Crystals of space group I4_1/a: volume per atom, lattice parameter c and formation energy

Calculated values of volume per atom, lattice parameter c and formation energy follow for 9 crystals of space group I4_1/a. Method: LDA. Program: ABINIT. Unlike the other columns, mean atomic mass is not a calculated value. It is set by the formula.

| crystal | volume per atom (Å³) | mean atomic mass (u) | c (Å) | formation energy (eV/atom) |
|---|---|---|---|---|
| BaMoO4 | 15.7 | 49.5 | 12.3864 | −2.83 |
| ZrGeO4 | 10.1 | 38.0 | 10.4190 | −2.96 |
| CaMoO4 | 12.1 | 33.3 | 11.0493 | −2.87 |
| SrWO4 | 13.7 | 55.9 | 11.5590 | −3.00 |
| BaWO4 | 15.8 | 64.2 | 12.2943 | −2.95 |
| MoPbO4 | 14.1 | 61.2 | 11.7062 | −2.07 |
| SrMoO4 | 13.7 | 41.3 | 11.6260 | −2.87 |
| WPbO4 | 14.2 | 75.8 | 11.6548 | −2.19 |
| ZrHfO4 | 10.6 | 55.6 | 10.1682 | −3.91 |

In most cases, a higher formation energy goes with a larger lattice parameter c. The trend fails for MoPbO4 and BaMoO4. Of the two, MoPbO4 has the higher formation energy, at −2.07 eV/atom against −2.83 eV/atom. Yet its lattice parameter c of 11.7062 Å is smaller than the 12.3864 Å of BaMoO4. MoPbO4 has the highest formation energy in the table, at −2.07 eV/atom. ZrHfO4 has the lowest, at −3.91 eV/atom.